The table lists Fermi velocity and density of states near the Fermi level for 16 crystals of space group P4/mmm, calculated with PBEsol+SOC in FLEUR MaX-R8.1. Before these calculations, the structures were relaxed with PBEsol.

```
crystal,mean Fermi velocity (×10⁵ m/s),DOS within 0.2 eV of the Fermi level (states/eV per atom)
TiVGe2,2.4,0.843
TiVSi2,2.8,0.750
Cu2RuMo,3.5,0.717
Zr2CuPt,3.6,0.892
Zr2AgPt,3.7,0.999
Zr2NiPt,3.9,1.109
TiTaAl2,4.0,0.661
Nb2RuMo,4.0,0.467
TaAl2W,4.4,0.627
TiVC2,4.5,0.407
Ti2RuMo,4.8,0.783
TiVB2,5.9,0.379
InAuO,6.0,0.350
InAgO,6.2,0.191
LiInO,7.7,0.151
Zr2CN,8.0,0.253
```

The density of states near the Fermi level and the Fermi velocity tend to move in opposite directions: a higher density of states near the Fermi level usually comes with a lower Fermi velocity. An exception appears with Zr2NiPt (density of states near the Fermi level 1.109 states/eV per atom, Fermi velocity 3.9 ×10⁵ m/s) and TiVSi2 (density of states near the Fermi level 0.750 states/eV per atom, Fermi velocity 2.8 ×10⁵ m/s): the crystal with the higher density of states near the Fermi level, Zr2NiPt, has the higher Fermi velocity. Replacing one element by its heavier group neighbours, as in TiVC2 4.5 ×10⁵ m/s, TiVSi2 2.8 ×10⁵ m/s, TiVGe2 2.4 ×10⁵ m/s, decreases the Fermi velocity each time. Averaged over the 3 crystals that contain indium, the Fermi velocity is 6.6 ×10⁵ m/s, against 4.3 ×10⁵ m/s for the rest. The Fermi velocity ranges from 2.4 ×10⁵ m/s for TiVGe2 up to 8.0 ×10⁵ m/s for Zr2CN.